### Point defects in crystals that contain sulfur: gap between filled and empty levels and defect formation energy

The table below gives calculated gap between filled and empty levels and defect formation energy for 8 point defects in crystals that contain sulfur, obtained with PBE+D3(BJ) as implemented in GPAW.

```
crystal    crystal structure                                                                              defect  gap between filled and empty levels (eV)  defect formation energy (eV)
Mo2SeS3                P-3m1                                                   Mo interstitial, cell of 37 atoms                                     0.000                         3.092
WMoS4                  P-6m2  S vacancy (next to 3 Mo), +2% biaxial strain in the (0001) plane, cell of 23 atoms                                     0.000                         3.545
HfS2               CdI2 type               S vacancy, +1.5% biaxial strain in the (0001) plane, cell of 26 atoms                                     0.000                         1.485
Sb2TeSeS                 R3m                                    S-on-Sb antisite (6-fold site), cell of 35 atoms                                     0.000                         1.641
TiSn2Se5S               P3m1                                    S-on-Se antisite (site 4 of 5), cell of 36 atoms                                     0.026                        -0.381
GaTlSeS                 P3m1                                         Se vacancy (next to 3 Tl), cell of 31 atoms                                     0.168                         1.007
In4Se3S                 P3m1                                    S-on-Se antisite (site 1 of 3), cell of 32 atoms                                     0.480                        -0.254
Sn2SeS3                 P3m1                                    Se-on-S antisite (site 3 of 6), cell of 36 atoms                                     0.583                         0.271
```

On the whole, defect formation energy and gap between filled and empty levels move in opposite directions: where the defect formation energy is higher, the gap between filled and empty levels tends to be smaller. The Se-on-S antisite in Sn2SeS3 and the S-on-Se antisite in TiSn2Se5S go against this tendency. The defect formation energy of the Se-on-S antisite in Sn2SeS3 is higher (0.271 eV compared with -0.381 eV), but its gap between filled and empty levels, at 0.583 eV, is larger than the 0.026 eV of the S-on-Se antisite in TiSn2Se5S.